### Computed electronic permittivity and elastic constant C13 for a set of crystals of three elements

Calculated values (PBE+D3(BJ), VASP) of the electronic permittivity and elastic constant C13 are tabulated for 13 crystals of three elements.

```
crystal  structure  electronic relative permittivity  C13 (GPa)
MgSiN2         R3m                              4.75      62.33
MgSnO2        I4mm                              4.27      32.17
Si2CO2       I-4m2                              3.87      24.93
LaIO        P4/nmm                              5.01      17.73
ZnSnO2        P4mm                              6.14       9.59
SnPb3I8      P-3m1                              6.45       9.05
Sn3PbI8      P-3m1                              6.84       8.85
CdGeBr6         R3                              4.74       4.61
CdSnBr6         R3                              4.28       4.58
ZnGeBr6         R3                              4.95       4.15
CdGeCl6         R3                              3.45       4.03
LiPO3          R3m                              2.22     −10.48
Be3CS         P3m1                              8.53     −12.41
```

The electronic permittivity does not follow the elastic constant C13 in any clear way here. Be3CS has the highest electronic permittivity (8.53) and LiPO3 the lowest electronic permittivity (2.22).